## Calculated values: volume per atom, elastic constant C11 and Young's modulus of crystals of space group P-3m1

The table lists volume per atom, elastic constant C11 and Young's modulus for 10 crystals of space group P-3m1. All values were calculated with MACE-MPA-0 in MACE 0.3.16.

```
crystal     volume per atom (Å³)  C11 (GPa)  Young's modulus (GPa)
Rb4CoAuC4                 26.110       31.2                   37.5
Co2Cu                     11.231      323.9                  224.9
Ba3Ta2SnO9                16.081      183.4                  109.7
HfW2MoN4                  10.550      533.1                  424.4
HfTa2CN2                  11.205      481.5                  361.4
Hf2VN3                    10.724      422.4                  321.7
LuIn2BiO6                 14.775      210.8                  138.1
Zr2CN4                    12.816      196.4                  106.6
Cu5Pt                     12.868      263.1                  154.7
SrCd2P2                   24.350      104.8                   75.0
```

- The volume per atom and the elastic constant C11 tend to run opposite. A larger volume per atom usually comes with a lower elastic constant C11.
- One exception is HfTa2CN2 against Hf2VN3. HfTa2CN2 has the larger volume per atom (11.205 Å³ against 10.724 Å³), but its elastic constant C11 is higher: 481.5 GPa against 422.4 GPa.
- At 26.110 Å³, the volume per atom of Rb4CoAuC4 is the largest here. The volume per atom of HfW2MoN4, 10.550 Å³, is the smallest.